## Calculated minimum optical phonon frequency and transverse speed of sound for crystals that contain iron

The following table covers 11 crystals that contain iron. It shows their calculated minimum optical phonon frequency and transverse speed of sound, obtained with PET-OMat-S in UPET 0.3.1. The mean atomic mass is not a calculated result. It follows directly from the formula of each crystal.

| crystal | structure | mean atomic mass (u) | min. optical phonon at Γ (cm⁻¹) | transverse speed of sound (km/s) |
|---|---|---|---|---|
| Fe2Pd3Pt3 | P-4m2 | 127.0 | 80.88 | 2.25 |
| Fe5Co4Pd | P4/m | 62.1 | 96.29 | 2.43 |
| Fe2CoNi | Cmcm | 57.3 | 94.72 | 2.70 |
| YTiFe4 | F-43m | 60.0 | 158.01 | 2.71 |
| SrFeRu2O6 | Fm-3m | 44.2 | -305.16 | 2.74 |
| Nb3V3Fe2 | R3m | 67.9 | 143.16 | 2.78 |
| FeCo2Cu | P4/mmm | 59.3 | 175.14 | 2.97 |
| AlFeBi2O6 | R-3 | 59.7 | 94.55 | 2.97 |
| Fe5SnN6 | C2/m | 40.2 | 88.21 | 3.06 |
| ScFe2RuO6 | R3 | 35.4 | 172.24 | 3.46 |
| MnFeB8 | C2/m | 19.7 | 223.96 | 6.96 |

For most crystals here, the mean atomic mass and the transverse speed of sound change in opposite directions. A higher mean atomic mass usually comes with a lower transverse speed of sound. The tendency does not hold everywhere. Take Nb3V3Fe2 and Fe2CoNi. The mean atomic mass of Nb3V3Fe2 is 67.9 u and that of Fe2CoNi is 57.3 u, so Nb3V3Fe2 has the higher mean atomic mass. Even so, the transverse speed of sound of Nb3V3Fe2 is higher than that of Fe2CoNi, 2.78 km/s compared with 2.70 km/s. Look for negative numbers among the phonon frequencies. They stand for imaginary frequencies, which mean that this form of the structure is not stable.